## Data brief on crystals of space group Cmmm: formation energy, Fermi velocity, density of states near the Fermi level and volume per atom

I ran r2SCAN calculations in VASP 6.6.1 on 9 crystals of space group Cmmm, and the table below collects their formation energy, Fermi velocity, density of states near the Fermi level and volume per atom.

| crystal | formation energy (eV/atom) | mean Fermi velocity (×10⁵ m/s) | DOS within 0.2 eV of the Fermi level (states/eV per atom) | volume per atom (Å³) |
|---|---|---|---|---|
| AgSn3 | 0.24 | 9.2 | 0.411 | 24.709 |
| ZrSi | -0.56 | 4.7 | 0.419 | 18.273 |
| Ga3Ag | 0.11 | 11.9 | 0.338 | 17.475 |
| AlAg | 0.04 | 10.9 | 0.250 | 16.741 |
| Al3Ag | 0.02 | 10.8 | 0.336 | 16.297 |
| W3Mo | 0.01 | 7.9 | 0.437 | 15.915 |
| Ti2SiGe | -0.50 | 3.7 | 0.531 | 15.236 |
| MnIr | -0.14 | 4.6 | 0.921 | 14.380 |
| MoSi | 0.01 | 6.9 | 0.654 | 14.227 |

On the whole, a higher density of states near the Fermi level mostly comes with a smaller volume per atom here. Compare AgSn3 with AlAg: AgSn3 has the higher density of states near the Fermi level (0.411 states/eV per atom versus 0.250 states/eV per atom), but a volume per atom (24.709 Å³) that is larger than that of AlAg (16.741 Å³). I find another exception in ZrSi and Al3Ag: ZrSi has the higher density of states near the Fermi level of the two (0.419 states/eV per atom versus 0.336 states/eV per atom) and still shows a larger volume per atom (18.273 Å³ versus 16.297 Å³). I find the largest volume per atom for AgSn3 (24.709 Å³) and the smallest for MoSi (14.227 Å³). Averaged over the 4 crystals that contain silver, the volume per atom is 18.806 Å³, against 15.606 Å³ for the rest. AgSn3 and ZrSi have nearly the same density of states near the Fermi level (0.411 states/eV per atom and 0.419 states/eV per atom), but clearly different volumes per atom: 24.709 Å³ and 18.273 Å³.